# Distance to the site's neighbours, substitution energy and change in volume per atom of gallium-doped crystals that contain cadmium

Below are calculated values of the distance to the site's neighbours, substitution energy and change in volume per atom for 16 gallium-doped crystals that contain cadmium. The method throughout was PET-MAD-S 1.6, run in UPET 0.3.1.

| crystal | crystal structure | defect | mean distance to neighbours (Å) | substitution energy (eV) | change in volume (%) |
|---|---|---|---|---|---|
| ZnCdTeSe | Cm | Ga-doped, cell of 24 atoms | 2.62 | 0.7 | 0.93 |
| CdSnSe2 | P4/mmm | Ga-doped, cell of 32 atoms | 3.05 | 0.4 | 0.11 |
| Cd | hcp | Ga-doped, cell of 36 atoms | 3.15 | 0.4 | -0.61 |
| Cd3HgSe4 | P3m1 | Ga-doped, cell of 32 atoms | 2.48 | 0.3 | -0.99 |
| CdS | wurtzite | Ga-doped, cell of 36 atoms | 2.33 | 0.2 | -1.29 |
| HgCdSe2 | P3m1 | Ga-doped, cell of 36 atoms | 2.47 | 0.1 | -0.94 |
| Li2CdAu | Heusler | Ga-doped, cell of 32 atoms | 2.67 | 0.1 | -1.11 |
| Zn2CdSb2P4 | P-42m | Ga-doped, cell of 36 atoms | 2.51 | 0.0 | -0.50 |
| CdHgS2 | R3m | Ga-doped, cell of 28 atoms | 2.33 | -0.1 | -1.64 |
| ZnCd2HgTe4 | I-4 | Ga-doped, cell of 32 atoms | 2.68 | -0.2 | -0.85 |
| ZnCdHgTe3 | P3m1 | Ga-doped, −2.4% biaxial strain in the (0001) plane, cell of 24 atoms | 2.64 | -0.5 | -0.58 |
| Cd5HgO6 | C2/m | Ga-doped, cell of 36 atoms | 2.07 | -1.6 | -1.24 |
| LiCd5O3F5 | R3m | Ga-doped, cell of 28 atoms | 1.88 | -1.8 | -4.72 |
| MgZn2CdO4 | Pmm2 | Ga-doped, −3% biaxial strain in the (100) plane, cell of 32 atoms | 1.86 | -2.1 | -1.41 |
| MgZn3CdO5 | R3m | Ga-doped, cell of 40 atoms | 1.86 | -2.2 | -1.79 |
| Zn2CdO3 | P3m1 | Ga-doped, cell of 36 atoms | 1.85 | -2.7 | -2.41 |

The largest change in volume per atom in the table belongs to Ga-doped ZnCdTeSe (0.93 %), and the smallest to Ga-doped LiCd5O3F5 (-4.72 %). Where the distance to the site's neighbours is larger, the change in volume per atom is mostly larger as well, though not in every case. Compare Ga-doped Cd and Ga-doped ZnCdTeSe. Although Ga-doped Cd has the larger distance to the site's neighbours (3.15 Å, with 2.62 Å for Ga-doped ZnCdTeSe), its change in volume per atom is smaller, at -0.61 % against 0.93 %. Splitting the table, the 5 crystals that contain oxygen average -2.31 % in change in volume per atom, and the rest average -0.68 %. The energies listed are for neutral defects, referenced to the pure elements for the atoms added or removed.